This table reports the ionisation energy and mean nearest-neighbour distance of 9 films that contain silicon, calculated with r2SCAN using VASP.

| crystal | crystal structure | film | ionisation energy (eV) | mean nearest-neighbour distance (Å) |
|---|---|---|---|---|
| SiGeO4(010) | Pc | 7.1 Å | 8.3 | 1.6194 |
| SnSiO4(010) | P2_12_12 | 9.8 Å | 7.4 | 1.7588 |
| ZnSiAsP(010) | Cc | 3.9 Å | 5.8 | 2.2482 |
| WSiC2(11-20) | R3m | 6.2 Å | 4.7 | 1.8738 |
| Ti2PdPtSi2(100) | Pmn2_1 | 3.8 Å | 4.6 | 2.4949 |
| TiSiC2(11-20) | P3m1 | 8.1 Å | 4.4 | 1.8762 |
| HfSiC2(11-20) | R3m | 8.2 Å | 3.8 | 1.9272 |
| ZrSiC2(10-10) | P6_3mc | 14.2 Å | 3.1 | 1.9415 |
| Ca2Si(111) | antifluorite | 8.3 Å | 2.9 | 3.0958 |

In most cases, a larger mean nearest-neighbour distance goes together with a lower ionisation energy. One deviation concerns ZnSiAsP(010) and TiSiC2(11-20), where the mean nearest-neighbour distance is larger for ZnSiAsP(010) (2.2482 Å, compared with 1.8762 Å for TiSiC2(11-20)) but the ionisation energy of ZnSiAsP(010) (5.8 eV) is higher than that of TiSiC2(11-20) (4.4 eV). Among these crystals, Ca2Si(111) has the largest mean nearest-neighbour distance, 3.0958 Å, and SiGeO4(010) the smallest mean nearest-neighbour distance, 1.6194 Å.